## Formation energy, density and mean nearest-neighbour distance calculated for crystals of four elements

Here the formation energy, density and mean nearest-neighbour distance of 7 crystals of four elements are shown. Each value was calculated in MACE, with MACE-MPA-0 as the method.

\begin{tabular}{lrrrr}
\hline
crystal & structure & formation energy (eV/atom) & density (g/cm³) & mean nearest-neighbour distance (Å) \\
\hline
Ga2InSb2P & I-4m2 & -0.1657 & 5.180 & 2.59 \\
Sc2AlGaSb4 & P3m1 & -0.2478 & 4.247 & 2.73 \\
Al3Ga2InAs6 & Pm & -0.3869 & 4.445 & 2.49 \\
Ti4FeNiIr2 & R-3m & -0.6490 & 9.947 & 2.63 \\
YScGa2N4 & R3m & -0.8436 & 6.010 & 2.21 \\
Ti2NbPbO6 & P4/mmm & -2.2004 & 6.811 & 2.08 \\
LaLuMgO4 & Aem2 & -3.3261 & 7.286 & 2.08 \\
\hline
\end{tabular}

The lowest density in this set, 4.247 g/cm³, belongs to Sc2AlGaSb4, and the highest density, 9.947 g/cm³, belongs to Ti4FeNiIr2. When the crystals are compared in pairs, the one with the higher formation energy usually has the lower density. The trend does not hold everywhere. Compared with Ti2NbPbO6, Ti4FeNiIr2 has a higher formation energy (-0.6490 eV/atom against -2.2004 eV/atom), but its density is higher (9.947 g/cm³ against 6.811 g/cm³).